**Calculated degree of spin polarisation near the Fermi level, net spin moment per atom and volume per atom for crystals of two elements**

This table gives 9 crystals of two elements with their degree of spin polarisation near the Fermi level, net spin moment per atom and volume per atom, calculated in VASP with PBEsol.

```json
[
  {"crystal": "Fe4Co", "structure": "I4/mmm", "degree of spin polarisation (%)": 22.36, "net moment per atom (μB)": 2.29, "volume per atom (Å³)": 11.0},
  {"crystal": "Fe3Pb", "structure": "Fm-3m", "degree of spin polarisation (%)": 42.79, "net moment per atom (μB)": 1.66, "volume per atom (Å³)": 13.7},
  {"crystal": "Co2Ir", "structure": "P-3m1", "degree of spin polarisation (%)": 19.50, "net moment per atom (μB)": 1.06, "volume per atom (Å³)": 11.9},
  {"crystal": "Co3Ag2", "structure": "R-3m", "degree of spin polarisation (%)": 66.28, "net moment per atom (μB)": 1.00, "volume per atom (Å³)": 13.0},
  {"crystal": "AlCo3", "structure": "Pmmn", "degree of spin polarisation (%)": 64.98, "net moment per atom (μB)": 0.90, "volume per atom (Å³)": 10.9},
  {"crystal": "CoPd3", "structure": "P6_3/mmc", "degree of spin polarisation (%)": 73.82, "net moment per atom (μB)": 0.78, "volume per atom (Å³)": 13.7},
  {"crystal": "Mn3B4", "structure": "Immm", "degree of spin polarisation (%)": 17.73, "net moment per atom (μB)": 0.65, "volume per atom (Å³)": 7.7},
  {"crystal": "Ni4Pt", "structure": "C2/m", "degree of spin polarisation (%)": 73.95, "net moment per atom (μB)": 0.58, "volume per atom (Å³)": 11.5},
  {"crystal": "Ti3Mn", "structure": "Cu3Au type", "degree of spin polarisation (%)": 0.65, "net moment per atom (μB)": 0.44, "volume per atom (Å³)": 15.2}
]
```

In this set, degree of spin polarisation near the Fermi level does not follow net spin moment per atom in any clear way. Ni4Pt has the highest degree of spin polarisation near the Fermi level at 73.95 %. Ti3Mn has the lowest degree of spin polarisation near the Fermi level at 0.65 %.